# A table of band gap and electron affinity for films that contain phosphorus

Here we have 14 films that contain phosphorus. For each one the table gives the band gap and electron affinity. These are calculated values, from LDA runs in SIESTA 5.4.2. Keep in mind where the structures come from. They were relaxed earlier with PBEsol.

```
crystal           crystal structure    film  band gap (eV)  electron affinity (eV)
GaAlP2(11-20)                  P3m1   9.6 Å          1.545                     4.1
In5As3P2(11-20)                 R3m   6.4 Å          0.454                     4.7
CaLiP(10-10)                  P-62m  18.0 Å          1.222                     1.3
AlPO4(001)                     P2_1   4.5 Å          5.750                     2.8
Al5As4P(100)                  I-4m2   8.0 Å          1.096                     4.4
SiGeP2(010)                      Cm   6.9 Å          0.295                     4.8
ZnGeP2(110)                   I-42d   7.7 Å          0.577                     4.8
Ga5SbP4(100)                  I-4m2   7.9 Å          0.486                     4.2
Al2AsP(11-20)                   R3m   9.9 Å          0.777                     4.7
GaIn2AsP2(11-20)               P3m1   8.2 Å          1.171                     4.1
InP(110)                zinc blende  12.5 Å          1.152                     4.1
PtP2(001)                      Pa-3   5.7 Å          0.484                     5.2
LiMnPO4(100)                    I-4   4.8 Å          1.936                     2.9
Al2GaP3(100)                  I-4m2   3.9 Å          2.121                     3.8
```

Now compare electron affinity and band gap. Crystals with a larger electron affinity mostly have a smaller band gap. This is a tendency, not a strict rule. The trend does not hold for every pair. Compare Al2GaP3(100) with CaLiP(10-10). The electron affinity of Al2GaP3(100) is 3.8 eV, that of CaLiP(10-10) is 1.3 eV. But the band gap of Al2GaP3(100) is larger, at 2.121 eV against 1.222 eV. Compare two groups. Group one: the 5 crystals that contain aluminium, with a mean band gap of 2.258 eV. Group two: the rest, with 0.864 eV.